For 7 films that contain yttrium, we calculated the work function and density of states near the Fermi level with LDA, using GPAW 26.7.0. The results are collected in the table below. All structures used here were relaxed beforehand with PBEsol.

```
crystal	crystal structure	film	work function (eV)	DOS within 0.2 eV of the Fermi level (states/eV per atom)
YAl(110)	CsCl type	7.6 Å	3.9	1.1
YNbPd(110)	I4mm	11.4 Å	3.8	1.1
CeYAl6(111)	–	10 Å, Y at the surface	4.1	1.0
YCu(110)	CsCl type	9.7 Å	3.5	0.8
Y3CdHg2Pt3(110)	–	8 Å, Hg at the surface	4.1	0.6
YCdPt(110)	I4mm	12.9 Å	4.1	0.5
Y2Sc3As5(001)	–	14 Å, Y at the surface	4.2	0.1
```

Crystals with a larger work function tend to have a lower density of states near the Fermi level, although the trend is not strict. YAl(110) runs against this trend. Its work function is larger than that of YCu(110) (3.9 eV against 3.5 eV), yet its density of states near the Fermi level is higher (1.1 states/eV per atom against 0.8 states/eV per atom).